For 10 crystals of space group C2/m, the bulk modulus, Poisson's ratio and density were computed with MACE-MPA-0+D3(BJ). The program used was MACE. The table summarises the results.

| crystal | bulk modulus (GPa) | Poisson's ratio | density (g/cm³) |
|---|---|---|---|
| LuYO3 | 159 | 0.339 | 7.95 |
| Ga2Se5 | 22 | 0.285 | 5.03 |
| GeSnSe4 | 29 | 0.265 | 5.97 |
| Ga2Se2S3 | 28 | 0.274 | 4.12 |
| LaAlCu2O4 | 128 | 0.373 | 5.45 |
| Sc2Se3 | 54 | 0.273 | 4.65 |
| LaAlAu2O4 | 113 | 0.354 | 8.90 |
| LaAlAg2O4 | 113 | 0.356 | 6.26 |
| Sr4MgZnB4O12 | 108 | 0.293 | 4.41 |
| MgCdCl4 | 25 | 0.259 | 3.33 |

Broadly speaking, the bulk modulus increases with the Poisson's ratio in this set, so that a higher Poisson's ratio generally means a higher bulk modulus. The tendency does not hold for every pair. Compare Ga2Se5 and GeSnSe4: Ga2Se5 has the higher Poisson's ratio (0.285 against 0.265), while its bulk modulus is lower (22 GPa against 29 GPa). The bulk modulus ranges from 22 GPa for Ga2Se5 to 159 GPa for LuYO3.